The table gives the band gaps calculated for 8 crystals of three elements. The calculations were performed with Quantum ESPRESSO 7.5 at the TPSS level. Prior to these calculations, all structures were relaxed at the PBEsol level. No calculation is involved in the mean atomic mass, which is fixed by the formula of each compound.

```
crystal                    mean atomic mass (u)  band gap (eV)
WMoO6 (P4mm)                               47.0            0.3
CuAgCl2 (P4/mmm)                           60.6            0.4
CrMo7N8 (P3m1)                             52.2            0.0
CsBrF6 (R-3)                               40.9            4.2
Ti3WSi4 (Pmmm)                             55.0            0.0
KCdCl3 (cubic perovskite)                  51.6            2.2
NaAgCl2 (P4/mmm)                           50.4            1.5
Ta2Nb5C7 (C2/m)                            65.0            0.0
```

On the whole, crystals with a larger band gap are found to have a lower mean atomic mass. A deviation is observed for CuAgCl2 compared with CrMo7N8. Its band gap is larger (0.4 eV against 0.0 eV), but its mean atomic mass (60.6 u) is higher than that of CrMo7N8 (52.2 u). An additional counterexample is provided by KCdCl3 relative to WMoO6. The larger band gap is found for KCdCl3 (2.2 eV, as opposed to 0.3 eV), while the mean atomic mass of KCdCl3, at 51.6 u, is higher than that of WMoO6 at 47.0 u.